For 9 crystals that contain molybdenum, the mean nearest-neighbour distance and elastic constant C11 given in the table were obtained from PET-MAD-S 1.6 calculations performed with UPET 0.3.1. The mean atomic mass given in the table follows from the composition alone and does not depend on the calculations.

| crystal | structure | mean atomic mass (u) | mean nearest-neighbour distance (Å) | C11 (GPa) |
|---|---|---|---|---|
| Al3Mo | I4/mmm | 44.2 | 2.66 | 158 |
| TiNb2MoN4 | P3m1 | 48.2 | 2.18 | 457 |
| WMoB4 | R3m | 53.8 | 1.94 | 486 |
| WMoO4 | P-42_1m | 57.3 | 1.99 | 358 |
| Hf2Mo3C5 | R-3m | 70.5 | 2.21 | 469 |
| RhMo3 | Pm-3n | 97.7 | 2.55 | 393 |
| TiTaMo2 | Heusler | 105.2 | 2.77 | 252 |
| PtRhMo2 | P4mm | 122.5 | 2.69 | 404 |
| MoPb2 | P6_222 | 170.1 | 2.97 | 146 |

Across the table, the mean nearest-neighbour distance generally runs opposite to the elastic constant C11: where the elastic constant C11 is higher, the mean nearest-neighbour distance is usually smaller. This trend does not hold for every pair, however. Of Hf2Mo3C5 and WMoO4, Hf2Mo3C5 has the higher elastic constant C11 (469 GPa against 358 GPa), yet its mean nearest-neighbour distance (2.21 Å) is larger than that of WMoO4 (1.99 Å). The highest elastic constant C11 in the table is found for WMoB4, at 486 GPa, and the lowest for MoPb2, at 146 GPa.